**The density and mean nearest-neighbour distance of crystals that contain tellurium**

The values in the table were not taken from experiment but calculated with r2SCAN+SOC in the unnamed code: they gave the density and mean nearest-neighbour distance of 6 crystals that contain tellurium. Only the mean atomic mass was independent of the calculations, being fixed by the formula of each crystal.

```
crystal    structure  mean atomic mass (u)  density (g/cm³)  mean nearest-neighbour distance (Å)
SiTe2      CdI2 type                 94.43             5.32                                 2.72
NiTe2      CdI2 type                104.63             7.41                                 2.58
CoTe2      CdI2 type                104.71             7.48                                 2.54
BeTe     zinc blende                 68.31             5.01                                 2.45
PdTe       NiAs type                117.01             8.93                                 2.81
AsTe2      CdI2 type                110.04             6.50                                 2.93
```

When the crystals were compared by mean atomic mass and by mean nearest-neighbour distance, a higher mean atomic mass was mostly matched by a larger mean nearest-neighbour distance. This did not hold for CoTe2 and SiTe2. Although the mean atomic mass was higher for CoTe2 (104.71 u) than for SiTe2 (94.43 u), the mean nearest-neighbour distance of CoTe2 (2.54 Å) was smaller than that of SiTe2 (2.72 Å). In this set, the mean nearest-neighbour distance ranged from 2.45 Å for BeTe to 2.93 Å for AsTe2.